# Maximum gap near the Fermi level and maximum atomic spin moment for a set of point defects in crystals that contain zinc

Below are calculated maximum gap near the Fermi level and maximum atomic spin moment for 14 point defects in crystals that contain zinc. The calculations used PBEsol and ran in Quantum ESPRESSO.

```
crystal      crystal structure                                      defect  max. gap near the Fermi level (eV)  max. spin moment of an atom (μB)
ZnN2O6                    Pa-3                  Al-doped, cell of 36 atoms                               3.095                             0.049
Mg3ZnF8                   C2/m                                    8.33% Na                               5.786                             0.116
MgZn4O5                     Cm  Zn vacancy (site 3 of 4), cell of 29 atoms                               1.337                             0.223
Mg3Zn2O5                  R-3m  Mg vacancy (site 2 of 2), cell of 39 atoms                               2.741                             0.240
MgZnO2                    P3m1                Mg vacancy, cell of 35 atoms                               1.866                             0.252
Mg3ZnO4                   R-3m  Mg vacancy (site 1 of 2), cell of 31 atoms                               3.218                             0.259
Mg6ZnCdO8               P4/mmm                  As-doped, cell of 32 atoms                               0.939                             0.293
TiZnO3                     R3c                                      25% Al                               2.892                             0.294
Mg2ZnO3                  P-6m2                  Au-doped, cell of 48 atoms                               0.671                             0.336
MgZn3O4                  I-42m  Zn vacancy (site 2 of 2), cell of 31 atoms                               1.297                             0.337
Mg5ZnO6                   C2/m                                    6.67% Au                               1.034                             0.425
LiNbZnO4                P4_122         Li-on-Nb antisite, cell of 28 atoms                               1.943                             0.901
Mg3Zn3Se4S2              P-4m2                                    16.7% Fe                               0.592                             3.119
ZnGa2O4                 spinel                  Mn-doped, cell of 28 atoms                               0.765                             3.859
```

At the top for maximum gap near the Fermi level stands Mg3ZnF8 with 8.33% Na, with 5.786 eV. At the bottom stands Mg3Zn3Se4S2 with 16.7% Fe, with 0.592 eV. Sort the crystals by maximum gap near the Fermi level, and the maximum atomic spin moment mostly falls as you go. Not every crystal fits. The Li-on-Nb antisite in LiNbZnO4 has a larger maximum gap near the Fermi level than As-doped Mg6ZnCdO8, 1.943 eV against 0.939 eV. Yet its maximum atomic spin moment is larger, 0.901 μB against 0.293 μB.